### Transverse speed of sound and lattice parameter c of crystals of the WC type

We report the transverse speed of sound and lattice parameter c of 12 crystals of the WC type. The values were obtained from PBEsol calculations in Quantum ESPRESSO.

```
crystal  transverse speed of sound (km/s)  c (Å)
ZrTe                                2.827   3.86
NbP                                 4.269   3.32
VN                                  6.599   2.62
MoC                                 5.417   2.80
MoSb                                2.921   3.58
NbC                                 3.705   2.86
YTe                                 2.464   4.00
LiIr                                2.308   4.36
ZrSe                                3.321   3.60
WC                                  4.335   2.83
HfN                                 3.312   2.88
TaP                                 3.432   3.31
```

In most cases, the crystals with the higher transverse speed of sound have the smaller lattice parameter c. The tendency does not hold for NbP and HfN. Although NbP has a higher transverse speed of sound, 4.269 km/s compared with 3.312 km/s, its lattice parameter c of 3.32 Å is larger than the 2.88 Å of HfN.